### Computed electron affinity and ionisation energy across films with (11-20) faces

None of the values below were measured. The electron affinity and ionisation energy of these 7 films with (11-20) faces were calculated with PBE+D3 in SIESTA 5.4.2. Before these calculations, the crystal structures had been relaxed with PBE.

<table>
<tr><th>crystal</th><th>crystal structure</th><th>film</th><th>electron affinity (eV)</th><th>ionisation energy (eV)</th></tr>
<tr><td>Al2InN3(11-20)</td><td>P3m1</td><td>4.9 Å</td><td>4.119</td><td>4.9</td></tr>
<tr><td>Al4BiSbAs2(11-20)</td><td>R3m</td><td>8.5 Å</td><td>3.850</td><td>4.7</td></tr>
<tr><td>AlInP2(11-20)</td><td>R3m</td><td>4.0 Å</td><td>3.526</td><td>5.7</td></tr>
<tr><td>Na6BiSb(11-20)</td><td>P-6m2</td><td>13.6 Å</td><td>3.039</td><td>3.1</td></tr>
<tr><td>InBSbP(11-20)</td><td>P3m1</td><td>5.9 Å</td><td>4.435</td><td>4.7</td></tr>
<tr><td>AlInAs2(11-20)</td><td>R3m</td><td>4.2 Å</td><td>3.465</td><td>5.3</td></tr>
<tr><td>Al3As2P(11-20)</td><td>P3m1</td><td>6.0 Å</td><td>4.931</td><td>5.2</td></tr>
</table>

Set side by side, the ionisation energies and electron affinities in the table do not follow each other in any obvious way.